Calculations with PBEsol in Quantum ESPRESSO 7.5 supply the formation energy and density of states near the Fermi level of 13 crystals of space group Amm2, which the following table sets side by side.

| crystal | formation energy (eV/atom) | DOS within 0.2 eV of the Fermi level (states/eV per atom) |
|---|---|---|
| NiPd5Si3 | -0.68 | 0.22 |
| CoAgO4 | -0.16 | 0.66 |
| VMnAlB2 | -0.57 | 0.59 |
| Mn2CrNi3P3 | -0.60 | 0.71 |
| Fe3Pd2Re3 | 0.09 | 0.87 |
| Ta2MoCN2 | -0.89 | 0.18 |
| CuAuO4 | 0.07 | 0.59 |
| NiAgPdSn | -0.21 | 0.47 |
| WMoO5 | -2.06 | 0.31 |
| KInCu2O4 | -0.86 | 0.36 |
| La2AuPdSi4 | -0.62 | 0.47 |
| ZrMoSi3Ge | -0.42 | 0.40 |
| AgAu2Ge | 0.04 | 0.36 |

Where the formation energy is higher, the density of states near the Fermi level tends to be higher too. The trend does not hold for AgAu2Ge and Mn2CrNi3P3. The formation energy of AgAu2Ge (0.04 eV/atom) exceeds that of Mn2CrNi3P3 (-0.60 eV/atom), while the density of states near the Fermi level of AgAu2Ge (0.36 states/eV per atom) is lower than the 0.71 states/eV per atom of Mn2CrNi3P3. The highest formation energy belongs to Fe3Pd2Re3 (0.09 eV/atom) and the lowest to WMoO5 (-2.06 eV/atom).

Whether every one of these crystals can be made is a question such calculations leave open. Some exist only on paper.